**Computed values for crystals of three elements: volume per atom and minimum direct gap**

The following table contains the volume per atom and minimum direct gap of 12 crystals of three elements. None of the values are measured. They were obtained from calculations with PBE+D3(BJ) in GPAW. The mean atomic mass is derived from the composition given by the formula, not from any calculation.

```
crystal           volume per atom (Å³)  mean atomic mass (u)  minimum direct gap (eV)
SiCO4 (P6_3)                    11.673                    17                    6.190
As5P3O12 (P1)                   15.061                    33                    3.229
SnSiO4 (P6_3)                   19.130                    35                    3.082
CdHgCl4 (C2/m)                  25.419                    76                    2.649
SnPbO2 (P4mm)                   18.511                    89                    1.736
SbSeI (Pnma)                    30.688                   109                    1.366
MoAsF (R3m)                     15.958                    63                    1.311
Al3Sb2As (Imm2)                 26.779                    67                    1.160
Al3SbAs2 (Imm2)                 24.738                    59                    1.093
ZnPbTe2 (P6_3mc)                33.830                   132                    0.839
Al3SbAs2 (P3m1)                 24.784                    59                    0.778
In2Se2S (Cm)                    24.953                    84                    0.693
```

In this set, ZnPbTe2 stands at the top in volume per atom, with 33.830 Å³, and SiCO4 at the bottom, with 11.673 Å³. The volume per atom and the mean atomic mass tend to rise together: most crystals with a larger volume per atom also have a higher mean atomic mass. Not every pair follows this rule. With 26.779 Å³ against 18.511 Å³, Al3Sb2As has a larger volume per atom than SnPbO2, but its mean atomic mass is lower: 67 u compared with 89 u. SnSiO4 and MoAsF also do not follow the tendency. Of the two, SnSiO4 has the larger volume per atom, 19.130 Å³ against 15.958 Å³. Its mean atomic mass, however, is lower, at 35 u against 63 u for MoAsF. Averaged over the 4 crystals that contain oxygen, the volume per atom is 16.094 Å³. For the remaining crystals the mean is 25.894 Å³.